Formation energy, density of states near the Fermi level and mean nearest-neighbour distance across crystals of space group Pnma

We now look at 8 crystals of space group Pnma. Their formation energy, density of states near the Fermi level and mean nearest-neighbour distance, as given below, come from PBEsol calculations carried out in GPAW. We should keep in mind that the mean atomic mass comes from the formula alone, not from the calculations.

| crystal | formation energy (eV/atom) | mean atomic mass (u) | DOS within 0.2 eV of the Fermi level (states/eV per atom) | mean nearest-neighbour distance (Å) |
|---|---|---|---|---|
| ZrPb | -0.180 | 149.21 | 0.34 | 2.928 |
| YNi | -0.430 | 73.80 | 0.76 | 2.655 |
| HfIn | -0.079 | 146.66 | 0.60 | 2.823 |
| PtGe | -0.516 | 133.86 | 0.25 | 2.489 |
| CrB | -0.543 | 31.40 | 0.83 | 1.949 |
| MoP | -0.681 | 63.46 | 0.51 | 2.447 |
| AuSn | -0.208 | 157.84 | 0.42 | 2.791 |
| TiSe | -1.209 | 63.42 | 0.54 | 2.514 |

Crystals with a higher mean atomic mass mostly have a larger mean nearest-neighbour distance as well, although this is a tendency rather than a strict rule. Compare PtGe with YNi. Although the mean atomic mass of PtGe (133.86 u) is higher than that of YNi (73.80 u), the mean nearest-neighbour distance of PtGe (2.489 Å) is smaller than that of YNi (2.655 Å). The largest mean nearest-neighbour distance in the table belongs to ZrPb (2.928 Å). The smallest mean nearest-neighbour distance belongs to CrB (1.949 Å).